# Mean nearest-neighbour distance and surface energy of films with (010) faces

Here we compare 19 films with (010) faces. For each one the table gives the mean nearest-neighbour distance and surface energy. The values come from SevenNet-l3i5 calculations in SevenNet.

```
crystal           crystal structure    film  mean nearest-neighbour distance (Å)  surface energy (J/m²)
YGe(010)                       Cmcm  10.8 Å                                 2.82                  0.670
Zr2ZnNiGe2(010)                Immm   7.7 Å                                 2.59                  1.531
TaNbB2(010)                    Amm2   8.2 Å                                 2.14                  3.596
WP2(010)                     Cmc2_1  22.2 Å                                 2.28                  0.791
NiPdSi2(010)                 Pmn2_1  10.9 Å                                 2.35                  1.267
FeCo(010)                      Cmmm  15.9 Å                                 2.41                  2.616
HfTiSi4(010)                   Amm2   7.2 Å                                 2.51                  2.004
TiMo(010)                      Cmmm  11.6 Å                                 2.71                  1.862
Hg3TeSe2(010)                  Imm2  20.4 Å                                 2.71                  0.140
GeSnO4(010)                    Cmmm  13.1 Å                                 1.96                  0.929
FeSbS(010)                   P2_1/c   8.8 Å                                 2.30                  0.661
PdGe(010)                      Pnma   5.3 Å                                 2.52                  0.787
HfTiN(010)                     Cmmm  11.2 Å                                 2.14                  1.631
TiTaO4(010)                    Cmmm   3.4 Å                                 1.97                  0.779
Ta3CN2(010)                      Cm   4.4 Å                                 2.08                  2.794
Zr2HfAl3Ni3(010)               Amm2   5.9 Å                                 2.53                  1.743
Pt2Si(010)                     Pnma   3.6 Å                                 2.38                  1.223
Cd3Te2Se(010)                  Imm2  20.2 Å                                 2.74                  0.187
Ta2O5(010)                     Cmmm  13.0 Å                                 1.94                  0.657
```

The mean nearest-neighbour distance of YGe(010) is 2.82 Å. This is the largest value here. The smallest value belongs to Ta2O5(010), at 1.94 Å. We find no clear link between the surface energy and the mean nearest-neighbour distance in these crystals. YGe(010) and Ta2O5(010) match closely in surface energy, at 0.670 J/m² and 0.657 J/m². In mean nearest-neighbour distance they differ clearly, with 2.82 Å and 1.94 Å.